### Substitution energy and distance to the site's neighbours across germanium-doped crystals that contain phosphorus

The table below lists the substitution energy and distance to the site's neighbours of 9 germanium-doped crystals that contain phosphorus, all calculated with PBEsol in VASP.

```
crystal   crystal structure                      defect  substitution energy (eV)  mean distance to neighbours (Å)
GaBP2                  P3m1  Ge-doped, cell of 36 atoms                     1.117                           2.2812
Ga2InP3               I-4m2  Ge-doped, cell of 30 atoms                     1.552                           2.4107
SiP2                   Pa-3  Ge-doped, cell of 24 atoms                     0.772                           2.4744
AlInSbP                Pmm2  Ge-doped, cell of 32 atoms                     1.040                           2.5343
B2PN                    R3m  Ge-doped, cell of 52 atoms                     5.440                           1.8533
K2Be2AsP              P-6m2  Ge-doped, cell of 24 atoms                     1.908                           2.2159
Ga2PN                   R3m  Ge-doped, cell of 28 atoms                     1.651                           2.3335
GaIn2P3                P3m1  Ge-doped, cell of 24 atoms                     0.929                           2.3930
MoPO5                  P4/n  Ge-doped, cell of 28 atoms                     2.252                           1.7369
```

The largest distance to the site's neighbours here belongs to Ge-doped AlInSbP, at 2.5343 Å. The smallest distance to the site's neighbours belongs to Ge-doped MoPO5, at 1.7369 Å. The substitution energy and the distance to the site's neighbours tend to move in opposite directions here. Where the substitution energy is higher, the distance to the site's neighbours is usually smaller. Ge-doped Ga2InP3 doesn't fit that tendency. Its substitution energy is higher than that of Ge-doped GaBP2 (1.552 eV against 1.117 eV), yet its distance to the site's neighbours is larger (2.4107 Å against 2.2812 Å).

For the defect energies, the atoms are taken from or given to the pure elements, and the defects carry no charge.